Table of surface energy and density of states near the Fermi level: films with (100) faces

This memo covers 11 films with (100) faces. Their surface energy and density of states near the Fermi level were calculated with VASP using r2SCAN, and the results are tabulated below.

```
crystal,crystal structure,film,surface energy (J/m²),DOS within 0.2 eV of the Fermi level (states/eV per atom)
TaW(100),Cmmm,6.4 Å,3.78,1.4
WMo2(100),Fmmm,7.8 Å,3.77,0.9
TiMoC(100),I-4m2,6.3 Å,2.23,0.7
NbW2Mo3(100),C2/m,19.0 Å,3.89,0.6
GaNi7P2(100),I4/mmm,5.4 Å,1.85,0.6
NbWSi2Ge2(100),C2/m,8.1 Å,1.71,0.5
TiNbO4(100),Cmmm,6.6 Å,0.69,0.4
AlCu3(100),Pmmn,6.3 Å,1.50,0.4
LaBC(100),I4mm,6.0 Å,1.30,0.3
NiSi(100),Pmmn,4.4 Å,1.60,0.3
Cu2As(100),P4/nmm,9.4 Å,0.87,0.3
```

NbW2Mo3(100) shows the highest surface energy in the table, at 3.89 J/m², whilst TiNbO4(100) shows the lowest, at 0.69 J/m². There is a general tendency for the density of states near the Fermi level to be higher where the surface energy is higher. Compare NiSi(100) with TiNbO4(100): surface energy 1.60 J/m² against 0.69 J/m², density of states near the Fermi level 0.3 states/eV per atom against 0.4 states/eV per atom. Here the higher surface energy comes with a lower density of states near the Fermi level, contrary to the tendency. Another departure from the trend is seen with NbW2Mo3(100) and WMo2(100). The surface energy of NbW2Mo3(100) is higher than that of WMo2(100) (3.89 J/m² against 3.77 J/m²), but the density of states near the Fermi level of NbW2Mo3(100) is lower, at 0.6 states/eV per atom compared with 0.9 states/eV per atom. Although the surface energy of TaW(100) (3.78 J/m²) is close to that of WMo2(100) (3.77 J/m²), their densities of states near the Fermi level differ markedly: 1.4 states/eV per atom against 0.9 states/eV per atom.